We calculated the surface energy, electron affinity and mean nearest-neighbour distance of 16 films that contain tin at the PBEsol level with the unnamed plane-wave code. The values are listed in the table below.

| crystal | crystal structure | film | surface energy (J/m²) | electron affinity (eV) | mean nearest-neighbour distance (Å) |
|---|---|---|---|---|---|
| Sn2Pb3Te4Se(100) | I4mm | 8.9 Å | 0.30 | 4.11 | 2.9639 |
| Sn3Te2Se(10-10) | P-3m1 | 15.1 Å | 0.39 | 4.16 | 2.9383 |
| GeSn4Te5(11-20) | R-3m | 4.4 Å | 0.27 | 3.87 | 2.8864 |
| GeSnTe2(11-20) | R3m | 4.3 Å | 0.27 | 3.94 | 2.8323 |
| SnPb4Se5(11-20) | R-3m | 8.6 Å | 0.35 | 3.75 | 2.8269 |
| CdSn4Se5(100) | I4/m | 14.0 Å | 0.38 | 4.02 | 2.7630 |
| Ge2SnTe2Se(010) | Cm | 8.3 Å | 0.30 | 4.10 | 2.7151 |
| ZnSnTeSe(11-20) | R3m | 8.1 Å | 0.15 | 3.73 | 2.5529 |
| Mg2SnS3(10-10) | P-3m1 | 16.4 Å | 0.78 | 3.18 | 2.5308 |
| SrSnS3(010) | Pnma | 7.7 Å | 0.59 | 4.42 | 2.5151 |
| Ag2SnSeS2(100) | Cmc2_1 | 12.2 Å | 0.19 | 4.51 | 2.4259 |
| GeSn3C2(11-20) | P3m1 | 3.8 Å | 0.74 | 4.20 | 2.1661 |
| Sn3N4(0001) | P6_3/m | 6.9 Å | 1.38 | 5.06 | 2.0621 |
| Ti2GeSnO8(001) | Immm | 9.8 Å | 0.77 | 5.81 | 1.8886 |
| SiGeSnN4(010) | P2_1/m | 7.8 Å | 1.91 | 5.45 | 1.7778 |
| SnSiO4(100) | I-4 | 10.5 Å | 0.62 | 5.40 | 1.6936 |

The values of electron affinity span the interval between 3.18 eV, for Mg2SnS3(10-10), and 5.81 eV, for Ti2GeSnO8(001). On the whole, the electron affinity tends to be smaller where the mean nearest-neighbour distance is larger. A comparison of Sn2Pb3Te4Se(100) and Mg2SnS3(10-10) runs against this tendency. Sn2Pb3Te4Se(100) has the larger mean nearest-neighbour distance of the two (2.9639 Å against 2.5308 Å), while its electron affinity (4.11 eV) is larger than that of Mg2SnS3(10-10) (3.18 eV). Mg2SnS3(10-10) and SrSnS3(010) have almost the same mean nearest-neighbour distance (2.5308 Å and 2.5151 Å) but clearly different values of electron affinity (3.18 eV and 4.42 eV).